Calculations with PBE in GPAW give the degree of spin polarisation near the Fermi level, net spin moment per atom, formation energy and density of states near the Fermi level of 8 crystals that contain manganese. The table collects the results.

| crystal | degree of spin polarisation (%) | net moment per atom (μB) | formation energy (eV/atom) | DOS within 0.2 eV of the Fermi level (states/eV per atom) |
|---|---|---|---|---|
| MnCoNiPt (P4mm) | 1 | 1.211 | 0.00 | 1.403 |
| Mn2ZnAl4Ni (Pmmm) | 5 | 0.552 | -0.27 | 0.417 |
| MnFeCo6 (P4/mmm) | 18 | 1.710 | 0.06 | 1.429 |
| CaMn2Ge2 (I4/mmm) | 32 | 0.875 | -0.33 | 0.551 |
| Mn2PdRh (P4/mmm) | 44 | 2.219 | -0.15 | 0.582 |
| MnAlCoSn (F-43m) | 49 | 1.074 | 0.17 | 0.626 |
| MnZnBe4 (F-43m) | 62 | 0.451 | -0.06 | 0.324 |
| MnFe3Co2Ni2 (Fmmm) | 68 | 2.048 | 0.00 | 0.996 |

Crystals with a higher density of states near the Fermi level tend to have a larger net spin moment per atom as well. The rule is not strict. Compare MnCoNiPt and Mn2PdRh. The density of states near the Fermi level of MnCoNiPt is higher, at 1.403 states/eV per atom against 0.582 states/eV per atom. Yet its net spin moment per atom is smaller: 1.211 μB against 2.219 μB. Of the crystals listed, 4 contain cobalt. Their mean density of states near the Fermi level is 1.113 states/eV per atom. The mean for the remainder is 0.469 states/eV per atom.